For 8 crystals that contain nickel, the degree of spin polarisation near the Fermi level and c-axis Drude plasma energy were calculated with PBEsol using VASP, and the results are given below.

```
crystal	structure	degree of spin polarisation (%)	c-axis Drude plasma energy (eV)
Fe2CoNi	I-4m2	45.19	5.51
NiPt	P-3m1	72.09	5.78
FeCo2Ni	I4/mmm	63.87	6.50
AlCoNiRh	I-4m2	46.45	5.03
NiCu	WC type	17.04	4.59
NiCu	P4/nmm	52.79	5.01
FeCoNi2	I-4m2	67.01	5.85
NiPd	P-3m1	74.10	5.53
```

Of all entries, FeCo2Ni has the highest c-axis Drude plasma energy (6.50 eV) and NiCu (WC type) the lowest (4.59 eV). A higher c-axis Drude plasma energy is, as a rule, accompanied by a higher degree of spin polarisation near the Fermi level. Compare FeCo2Ni and NiPd: the c-axis Drude plasma energy is 6.50 eV for FeCo2Ni and 5.53 eV for NiPd, while the degree of spin polarisation near the Fermi level is 63.87 % and 74.10 %. So the crystal with the higher c-axis Drude plasma energy here has the lower degree of spin polarisation near the Fermi level. The same holds for Fe2CoNi and NiCu (P4/nmm): although the c-axis Drude plasma energy of Fe2CoNi is higher, at 5.51 eV against 5.01 eV for NiCu (P4/nmm), the degree of spin polarisation near the Fermi level of Fe2CoNi is lower, at 45.19 % against 52.79 %.